# Crystals of space group P3m1 and their mean nearest-neighbour distance, elastic constant C13 and elastic constant C12

The following table gives calculated values for the mean nearest-neighbour distance, elastic constant C13 and elastic constant C12 of 10 crystals of space group P3m1. All values come from SevenNet-0 calculations performed in SevenNet.

\begin{tabular}{lrrr}
\hline
crystal & mean nearest-neighbour distance (Å) & C13 (GPa) & C12 (GPa) \\
\hline
Be3HgSeS3 & 2.200 & 57.79 & 38.16 \\
Zr3HfAlInN2 & 2.458 & 119.71 & 98.36 \\
Al2Ga4AsN5 & 2.001 & 53.82 & 100.72 \\
CoPtAsI & 2.530 & 110.92 & 110.60 \\
AlGa2N3 & 1.934 & 94.41 & 127.45 \\
AlWN2 & 1.935 & 136.89 & 134.18 \\
ScInO3 & 2.138 & 70.69 & 139.55 \\
Ni3Si5As & 2.331 & 134.89 & 154.68 \\
TaNbN & 2.177 & 197.89 & 189.51 \\
Ti2Cr2SiC3 & 2.113 & 182.92 & 379.97 \\
\hline
\end{tabular}

Within this set, the mean nearest-neighbour distance does not follow the elastic constant C12 in any recognizable way.